The table lists band gap, electron affinity and ionisation energy for 11 films with (001) faces that contain oxygen, calculated with HSE06 in VASP. All structures were first relaxed with PBEsol and then used as input.

```
crystal         crystal structure                    film  band gap (eV)  electron affinity (eV)  ionisation energy (eV)
ZnWO4(001)                      –   7 Å, O at the surface            3.4                    5.30                    8.75
Zn3W3S4O8(001)                  –   7 Å, S at the surface            2.8                    4.74                    7.51
Zr3Se2O4(001)                   –  8 Å, Se at the surface            1.6                    4.70                    6.32
Ti2SO3(001)                     –   9 Å, S at the surface            3.2                    4.70                    7.88
SiO2(001)                P4_32_12                   7.0 Å            5.2                    4.09                    9.32
CO2(001)                 P4_12_12                   4.2 Å            7.5                    3.16                   10.63
NaTaO3(001)                  Pnma                  10.9 Å            4.4                    3.02                    7.43
HfNb2O6(001)             P4_2/mnm                   4.5 Å            3.0                    2.57                    5.56
AlGaSi2O7(001)                  –  9 Å, Ga at the surface            5.8                    2.18                    7.94
LiAlO2(001)              P4_12_12                   6.3 Å            5.5                    2.06                    7.53
MgO(001)                rock salt                  12.6 Å            5.0                    1.37                    6.36
```

The band gap ranges from 1.6 eV for Zr3Se2O4(001) to 7.5 eV for CO2(001). Band gap and ionisation energy tend to move together here. Crystals with a larger band gap mostly show a higher ionisation energy. LiAlO2(001) and ZnWO4(001) do not follow this tendency. LiAlO2(001) has the larger band gap (5.5 eV against 3.4 eV), but its ionisation energy is lower (7.53 eV against 8.75 eV).